### Minimum direct gaps of crystals that contain indium

For 16 crystals that contain indium, the minimum direct gaps given below were obtained from PBE+D3(BJ) calculations performed with SIESTA. Structural relaxation had been carried out beforehand using PBEsol. The mean atomic mass was obtained from the formula and not from the calculations.

| crystal | mean atomic mass (u) | minimum direct gap (eV) |
|---|---|---|
| Ga3InN4 (P-4m2) | 47.5 | 1.0 |
| AlIn2Sb3 (I-4m2) | 103.7 | 0.3 |
| Ga3InAs4 (P-4m2) | 78.0 | 0.3 |
| GaInO3 (P6_3/mmc) | 46.5 | 1.8 |
| Al7InN8 (P4/mmm) | 26.0 | 3.6 |
| AlIn2AsP2 (I-4m2) | 65.6 | 1.1 |
| Ga2InB2P5 (I-4m2) | 43.1 | 0.5 |
| InAuS3 (C2/c) | 81.6 | 0.5 |
| Al3InO6 (R3) | 29.2 | 3.8 |
| In2O3 (R-3c) | 55.5 | 1.2 |
| In2AsP (I-42d) | 83.9 | 0.3 |
| Ga3InP4 (P-4m2) | 56.0 | 1.5 |
| AlGaInB5N8 (Pm) | 23.6 | 2.8 |
| AlIn2P3 (Imm2) | 58.3 | 1.6 |
| GaInN2 (P3m1) | 53.1 | 0.4 |
| Ga3InN4 (P3m1) | 47.5 | 0.8 |

Descending the group, the minimum direct gap shows no consistent direction (Ga3InN4 (P-4m2) 1.0 eV, Ga3InP4 1.5 eV, Ga3InAs4 0.3 eV). The data indicate an inverse tendency: where the minimum direct gap is larger, the mean atomic mass is mostly lower. An exception is AlIn2P3: its minimum direct gap (1.6 eV) is larger than that of Ga2InB2P5 (0.5 eV), yet its mean atomic mass (58.3 u) is higher than that of Ga2InB2P5 (43.1 u). Another departure concerns AlIn2AsP2, whose minimum direct gap of 1.1 eV exceeds the 0.4 eV of GaInN2, while its mean atomic mass of 65.6 u is higher than the 53.1 u obtained for GaInN2. Averaged over the 6 crystals that contain aluminium, the minimum direct gap is 2.2 eV, and over the others 0.8 eV.